### Sheets that contain sulfur: ionisation energy, band gap, mean nearest-neighbour distance and energy above the bulk

We start from a table of 13 sheets that contain sulfur. For each one it gives the ionisation energy, band gap, mean nearest-neighbour distance and energy above the bulk, as calculated with PBE+D3(BJ) in GPAW.

| crystal | form | ionisation energy (eV) | band gap (eV) | mean nearest-neighbour distance (Å) | energy above the bulk (J/m²) |
|---|---|---|---|---|---|
| ZnCdP2S6 | 2 layers | 6.125 | 2.071 | 2.160 | 0.314 |
| MoS2 | 2 layers | 5.437 | 1.189 | 2.401 | 0.547 |
| Pt3SnS8 | 2 layers | 5.810 | 0.881 | 2.412 | 0.509 |
| Ti2SeS3 | single layer | 6.253 | 0.401 | 2.426 | 0.501 |
| W2SeS3 | single layer | 5.495 | 1.821 | 2.429 | 0.557 |
| SiSn3S8 | single layer | 6.578 | 1.226 | 2.443 | 0.326 |
| ZrHf2Ti2S10 | 2 layers | 6.109 | 0.522 | 2.459 | 0.457 |
| Ti2Sn3S10 | 2 layers | 6.350 | 0.756 | 2.470 | 0.386 |
| Hf2TiS6 | single layer | 6.143 | 0.576 | 2.480 | 0.420 |
| HfSnS4 | single layer | 6.547 | 0.336 | 2.554 | 0.340 |
| ZrSn3S8 | single layer | 6.587 | 0.757 | 2.569 | 0.334 |
| ZrHf3Se3S5 | 2 layers | 5.827 | 0.564 | 2.575 | 0.430 |
| ZrSeS | 5 layers | 5.706 | 0.431 | 2.596 | 0.470 |

The ionisation energy ranges from 5.437 eV for MoS2 up to 6.587 eV for ZrSn3S8. On the whole, the energy above the bulk decreases as the ionisation energy increases. Check Ti2SeS3 and ZrHf3Se3S5 for yourself. Ti2SeS3 has the higher ionisation energy (6.253 eV, against 5.827 eV for ZrHf3Se3S5), yet its energy above the bulk (0.501 J/m²) is higher than that of ZrHf3Se3S5 (0.430 J/m²). The 5 crystals that contain tin have a mean ionisation energy of 6.374 eV. The others have a mean of 5.887 eV.